Calculated values of density of states near the Fermi level and work function are given below for 18 films with (110) faces. All calculations used PBEsol and were run in SIESTA. Relaxed structures from PBE served as the starting point for these calculations.

```
crystal,crystal structure,film,DOS within 0.2 eV of the Fermi level (states/eV per atom),work function (eV)
Ni(110),fcc,6.2 Å,1.9,4.21
NiMo(110),P4/nmm,11.1 Å,1.3,4.71
Tl2WCl6(110),Fm-3m,10.7 Å,1.2,4.55
Fe2CoNi(110),Pmmm,4.1 Å,1.0,4.71
Fe3Pd2Pt(110),P4/mmm,7.7 Å,1.0,4.52
Hf4MnCuPt2(110),–,"9 Å, Mn at the surface",0.8,3.66
NbAlRu2(110),P4/mmm,6.6 Å,0.8,4.53
MnInNi2(110),Heusler,6.4 Å,0.7,4.41
MnFeCoNi(110),P4mm,8.2 Å,0.7,4.48
AlFeCo2(110),P4/mmm,8.1 Å,0.7,4.65
ZrSi2(110),Fddd,8.8 Å,0.6,3.55
Nb6C5(110),C2/m,9.1 Å,0.5,2.82
TiMoSi4(110),F222,4.1 Å,0.5,3.98
HfTi2CN2(110),I4/mmm,4.4 Å,0.5,2.76
TiN(110),rock salt,13.5 Å,0.4,2.99
ZrHf2Si6(110),–,"11 Å, Zr at the surface",0.4,2.90
LiGe(110),I4_1/a,10.5 Å,0.3,3.62
HfTiCN(110),P4/mmm,8.9 Å,0.2,3.04
```

- The data suggest that the work function is generally larger for crystals with a higher density of states near the Fermi level.
- Ni(110) and AlFeCo2(110) are an exception: the density of states near the Fermi level of Ni(110) is higher (1.9 states/eV per atom against 0.7 states/eV per atom), but its work function of 4.21 eV is smaller than that of AlFeCo2(110) (4.65 eV).
- The 3 crystals that contain carbon have a mean work function of 2.87 eV, against 4.10 eV for the remainder.